The table lists 12 crystals that contain sulfur with their bulk modulus, density and longitudinal speed of sound, calculated with PBEsol in VASP 6.6.1.

```
crystal              bulk modulus (GPa)  density (g/cm³)  longitudinal speed of sound (km/s)
FeRuS4 (P2/m)                       175             5.62                                7.77
YS (rock salt)                      104             4.94                                5.82
Y3BiSeSO4 (Amm2)                     89             6.37                                4.46
TaS4 (P4/mcc)                        76             5.64                                5.16
YAgS2 (P3m1)                         73             4.86                                4.49
SrPbS2 (P4/mmm)                      57             5.70                                4.16
ScInS2 (R-3m)                        54             4.30                                4.74
Cd4TeSeS2 (Amm2)                     53             5.37                                3.70
Mg3Se2S (Imm2)                       51             2.92                                4.99
BaSO4 (Cmcm)                         49             3.88                                4.29
Mg2ZnHgTe2S2 (Fmm2)                  48             4.89                                3.80
ZrSnS4 (I-4)                         11             3.36                                2.34
```

Among these crystals, ZrSnS4 has the lowest bulk modulus, 11 GPa, while that of FeRuS4 is highest, 175 GPa. A higher longitudinal speed of sound tends to go with a higher bulk modulus in this table. The tendency does not hold for Mg3Se2S and Y3BiSeSO4. Although Mg3Se2S has the higher longitudinal speed of sound, 4.99 km/s compared with 4.46 km/s, its bulk modulus of 51 GPa is lower than the 89 GPa of Y3BiSeSO4.